Computed Debye temperature and maximum zone-centre phonon frequency without LO shift of crystals of two elements

Listed below are 10 crystals of two elements together with their Debye temperature and maximum zone-centre phonon frequency without LO shift. These quantities were computed with LDA, and the calculations were run in the unnamed plane-wave code.

```
crystal,structure,elastic Debye temperature (K),"max. phonon at Γ, no LO shift (cm⁻¹)"
TlAg,P4/mmm,71,106.77
Zn2Ge,antifluorite,196,174.19
TaPt3,Cu3Au type,274,165.56
CoPt7,Fm-3m,295,217.32
Al3Cd,P-6m2,297,305.40
ThRh3,Cu3Au type,340,184.43
ZnO,wurtzite,399,553.34
Al3Fe5,Cmmm,654,429.09
VB,rock salt,847,662.27
VN,rock salt,887,408.74
```

The values of the Debye temperature span the interval between 71 K, found for TlAg, and 887 K, found for VN. The Debye temperature and the maximum zone-centre phonon frequency without LO shift vary largely in the same direction: a higher Debye temperature usually coincides with a higher maximum zone-centre phonon frequency without LO shift. A counterexample is provided by VN and ZnO. With a Debye temperature of 887 K, VN exceeds the 399 K of ZnO in this respect, yet its maximum zone-centre phonon frequency without LO shift is lower: 408.74 cm⁻¹, as opposed to 553.34 cm⁻¹ for ZnO.